Mean nearest-neighbour distance, density and formation energy of crystals of space group P4_2/mnm that contain oxygen

Each of the 15 crystals of space group P4_2/mnm that contain oxygen in this table has its mean nearest-neighbour distance, density and formation energy from an r2SCAN calculation run in VASP.

```
crystal  mean nearest-neighbour distance (Å)  density (g/cm³)  formation energy (eV/atom)
HgBi2O6                                 2.14            9.176                     -0.7488
ZrO2                                    2.10            5.299                     -3.7410
ZnBi2O6                                 2.09            8.304                     -1.0810
MgBi2O6                                 2.09            7.784                     -1.4240
CuBi2O6                                 2.05            8.372                     -0.8256
Nb2MoO6                                 2.02            6.032                     -2.5723
HfNb2O6                                 2.01            7.042                     -3.1355
Nb2WO6                                  2.00            7.437                     -2.5250
Ta2PdO6                                 2.00            8.678                     -2.4121
Ta2PtO6                                 2.00           10.002                     -2.2882
Ta2ZnO6                                 2.00            8.378                     -2.8123
Ta2CuO6                                 1.99            8.410                     -2.5620
WO2                                     1.97           10.777                     -2.0173
MoO2                                    1.96            6.473                     -2.0779
ZnO                                     1.94            5.439                     -1.6277
```

At the top stands HgBi2O6, whose mean nearest-neighbour distance of 2.14 Å is the largest in the table. At the other end lies ZnO, at 1.94 Å. Set against each other, the mean nearest-neighbour distances and formation energies of these crystals scatter without a clear pattern.